Calculated values of the ionisation energy, band gap and electron affinity are presented for 16 films that contain aluminium. The calculations were carried out with GPAW at the PBE+D3(BJ) level. The geometries used here were obtained from earlier relaxations with PBE.

| crystal | crystal structure | film | ionisation energy (eV) | band gap (eV) | electron affinity (eV) |
|---|---|---|---|---|---|
| AlGa2Sb2As(100) | Imm2 | 8.6 Å | 4.692 | 0.52 | 4.2 |
| AlGaSbAs(11-20) | P3m1 | 10.6 Å | 4.743 | 0.98 | 3.8 |
| Al2Ga2BiSb2P(11-20) | – | 9 Å, P at the surface | 4.770 | 0.61 | 4.2 |
| AlGa2SbAs2(11-20) | P3m1 | 8.3 Å | 4.779 | 0.97 | 3.8 |
| AlSb(110) | zinc blende | 13.2 Å | 4.839 | 0.72 | 4.1 |
| Al3AsN2(100) | Imm2 | 4.9 Å | 5.022 | 0.93 | 4.1 |
| Al5B5As2N8(11-20) | – | 7 Å, As at the surface | 5.225 | 1.43 | 3.8 |
| Al2Ga2InAs2P3(010) | Cm | 8.0 Å | 5.237 | 1.32 | 3.9 |
| Al3GaAs3P(010) | Cm | 10.0 Å | 5.314 | 0.86 | 4.5 |
| Al5B5P2N8(11-20) | – | 7 Å, P at the surface | 5.320 | 1.71 | 3.6 |
| AlInP2(11-20) | R3m | 6.1 Å | 5.450 | 0.66 | 4.8 |
| AlGaAsN(11-20) | P3m1 | 3.6 Å | 5.462 | 2.17 | 3.3 |
| Al2GaP3(010) | Cc | 11.7 Å | 5.630 | 1.23 | 4.4 |
| GaAlP2(11-20) | R3m | 3.9 Å | 5.851 | 2.10 | 3.7 |
| AlInO3(001) | C2/m | 11.7 Å | 6.339 | 0.81 | 5.5 |
| Al2O3(010) | Pnnm | 9.7 Å | 7.379 | 3.24 | 4.1 |

The electron affinity is largest for AlInO3(001), at 5.5 eV, and smallest for AlGaAsN(11-20), at 3.3 eV. On the whole, the data show an inverse tendency, with a smaller band gap mostly found alongside a larger electron affinity. One exception is Al2GaP3(010) relative to AlSb(110). The electron affinity is 4.4 eV for Al2GaP3(010) and 4.1 eV for AlSb(110), but the band gap of Al2GaP3(010), 1.23 eV, is larger than the 0.72 eV of AlSb(110). A mean electron affinity of 4.7 eV is obtained for the 3 crystals that contain indium, as opposed to 4.0 eV for the rest of the set.